**Computed effective electron mass and minimum direct gap of crystals that contain oxygen**

We run SIESTA with vdW-DF on 12 crystals that contain oxygen and report their calculated effective electron mass and minimum direct gap in the table. We take the crystal structures as relaxed with PBE and do not relax them again. Unlike the other columns, the mean atomic mass depends only on the formula.

| crystal | structure | electron mass (mₑ) | mean atomic mass (u) | minimum direct gap (eV) |
|---|---|---|---|---|
| Hf3GeO8 | P-43m | 1.56 | 61.3 | 4.4 |
| ZrHfSiGeO8 | Cm | 1.03 | 41.5 | 3.7 |
| La2YScO6 | P3m1 | 1.43 | 50.8 | 3.7 |
| PbZrO3 | Amm2 | 0.37 | 69.3 | 3.1 |
| Al3InO6 | Cm | 0.36 | 29.2 | 2.8 |
| MgCdGe2O6 | R3 | 0.25 | 37.8 | 2.4 |
| ScNbO4 | P2_1/c | 0.80 | 33.6 | 2.3 |
| YScBi2O6 | P3m1 | 0.48 | 64.8 | 2.1 |
| MgZn2O3 | Imm2 | 0.25 | 33.8 | 1.8 |
| AlInCdO4 | Imma | 0.22 | 45.5 | 1.6 |
| NaAgGeO3 | Pmm2 | 0.33 | 41.9 | 0.8 |
| KSrTiBiO6 | F-43m | 0.33 | 48.0 | 0.5 |

The effective electron mass reaches its maximum for Hf3GeO8 (1.56 mₑ) and its minimum for AlInCdO4 (0.22 mₑ). Where the minimum direct gap is larger, the effective electron mass is usually larger too. An exception is PbZrO3, whose minimum direct gap of 3.1 eV is larger than that of ScNbO4 (2.3 eV), while its effective electron mass, 0.37 mₑ, is smaller than that of ScNbO4, 0.80 mₑ.